The table lists maximum zone-centre phonon frequency without LO shift, electronic permittivity and static permittivity for 15 crystals of space group Fm-3m that contain oxygen, calculated with PBEsol in VASP.

```
crystal    max. phonon at Γ, no LO shift (cm⁻¹)  electronic relative permittivity  static relative permittivity
K2TaAsO6                                    860                               5.0                         27.88
Sr2HfTiO6                                   855                               5.2                        131.12
Sr2ScNbO6                                   851                               5.0                        235.21
Sr2NbGaO6                                   839                               4.8                         38.58
Sr2ZrGeO6                                   826                               4.4                         31.77
Ba2LuTaO6                                   823                               4.8                         49.35
Ba2MgWO6                                    809                               4.6                         21.35
TiSiPb2O6                                   773                               7.4                        130.03
Ba2LaPO6                                    754                               4.6                         20.87
Ba2ZrGeO6                                   749                               4.9                         24.98
Ba2ZrPbO6                                   748                               5.2                         48.88
Ba2AlSbO6                                   722                               4.5                         16.96
Ca6ZrO8                                     597                               3.7                         13.82
Ca6SnO8                                     522                               3.6                         12.06
Ca6GeO8                                     515                               3.7                         12.55
```

On the whole, maximum zone-centre phonon frequency without LO shift and static permittivity rise together in this table: where the maximum zone-centre phonon frequency without LO shift is higher, the static permittivity is mostly higher too. The comparison of K2TaAsO6 with TiSiPb2O6 runs against the tendency: the maximum zone-centre phonon frequency without LO shift of K2TaAsO6 is higher (860 cm⁻¹ against 773 cm⁻¹), whereas its static permittivity is lower (27.88 against 130.03). The same kind of deviation appears for Ba2MgWO6 and Ba2ZrPbO6. With 809 cm⁻¹, Ba2MgWO6 has the higher maximum zone-centre phonon frequency without LO shift of the two (against 748 cm⁻¹ for Ba2ZrPbO6), and yet its static permittivity of 21.35 is lower than the value of 48.88 for Ba2ZrPbO6.